The table below lists the density and Debye temperature of 9 crystals that contain arsenic. All values were calculated with GFN1-xTB in tblite.

```
crystal      structure  density (g/cm³)  elastic Debye temperature (K)
In3As2P          I-4m2              5.3                         198.60
Al3Ga3As5P        P3m1              4.3                         310.10
Ga4SbAs3          Amm2              5.1                         256.43
In4AsP3             Pm              4.8                         240.17
Al3As2P             Cm              3.4                         366.91
Ga4SbAs3          Pmm2              5.1                         259.27
In3As2P           Pmm2              5.3                         195.95
Al2Ga4As3P3       P3m1              4.0                         329.61
Al2Ga2As3P        Fmm2              4.1                         324.12
```

Looking at the Debye temperature column, Al3As2P comes out on top with 366.91 K and In3As2P (Pmm2) at the bottom with 195.95 K. In this table, a higher density mostly goes along with a lower Debye temperature. This does not hold for Ga4SbAs3 (Pmm2) and In4AsP3. Although Ga4SbAs3 (Pmm2) has the higher density of the two (5.1 g/cm³ against 4.8 g/cm³), its Debye temperature is higher, at 259.27 K against 240.17 K. Among the crystals, 4 contain aluminium. Their mean Debye temperature is 332.69 K, compared with 230.08 K for the remaining ones.